### Comparing volume per atom and density of states near the Fermi level across crystals of three elements

We calculated the volume per atom and density of states near the Fermi level of 12 crystals of three elements with PBE. The calculations were run in CP2K. The results are in the table. The mean atomic mass is fixed by the formula. The calculations do not change it.

```
crystal           mean atomic mass (u)  volume per atom (Å³)  DOS within 0.2 eV of the Fermi level (states/eV per atom)
WMoSi4 (P4/mmm)                   65.4                  13.6                                                        0.1
ZrCS (C2/m)                       45.1                  15.4                                                        0.2
Li2GaIr (F-43m)                   69.0                  13.5                                                        0.3
HfNbC2 (R-3m)                     73.9                  11.7                                                        0.3
Ta3WC4 (Pm-3m)                    96.8                  10.9                                                        0.3
Ti5C2N3 (I4/mmm)                  30.5                   9.8                                                        0.3
TiSiGe (F222)                     49.5                  15.3                                                        0.4
BaZrAl6 (P4/mmm)                  48.8                  20.9                                                        0.4
CoIrSi2 (Pmn2_1)                  76.8                  13.0                                                        0.4
Ti3Nb2N5 (Immm)                   39.9                  10.1                                                        0.4
ScAl2Sb3 (P-6m2)                  77.4                  24.8                                                        0.5
LaCo2C2 (I4/mmm)                  56.2                  12.3                                                        0.5
```

We see no clear link between the volume per atom and the mean atomic mass here. Taking only the 5 crystals that contain carbon, the mean volume per atom is 12.0 Å³. Taking all the others, it is 15.9 Å³. In the table, the volume per atom ranges from 9.8 Å³ for Ti5C2N3 to 24.8 Å³ for ScAl2Sb3. So ScAl2Sb3 has the largest volume per atom and Ti5C2N3 the smallest volume per atom.